## Mean nearest-neighbour distance, formation energy and lattice parameter c across a set of crystals of space group I-42d that contain sulfur

Here we collect 6 crystals of space group I-42d that contain sulfur and list their mean nearest-neighbour distance, formation energy and lattice parameter c. All values were calculated with rev-vdW-DF2, using CP2K.

| crystal | mean nearest-neighbour distance (Å) | formation energy (eV/atom) | c (Å) |
|---|---|---|---|
| LiGaS2 | 2.34 | -1.1503 | 10.400 |
| AuBS2 | 2.09 | -0.1693 | 8.979 |
| LiAlS2 | 2.31 | -1.4532 | 10.231 |
| GaCuS2 | 2.31 | -0.6822 | 10.624 |
| GaAuS2 | 2.37 | -0.4329 | 10.752 |
| LiBS2 | 2.06 | -0.9261 | 8.158 |

The lattice parameter c runs from 8.158 Å for LiBS2 up to 10.752 Å for GaAuS2. As a rule, the crystals with a larger mean nearest-neighbour distance also have a larger lattice parameter c, though the rule is not strict. A counterexample is LiGaS2, which has a larger mean nearest-neighbour distance than GaCuS2 (2.34 Å against 2.31 Å) and still a lattice parameter c that is smaller (10.400 Å against 10.624 Å). Going down a group changes one element at a time in LiBS2 8.158 Å, LiAlS2 10.231 Å, LiGaS2 10.400 Å, and the lattice parameter c increases at every step. Averaged over the 3 crystals that contain gallium, the lattice parameter c is 10.592 Å, compared with 9.123 Å for the remaining ones.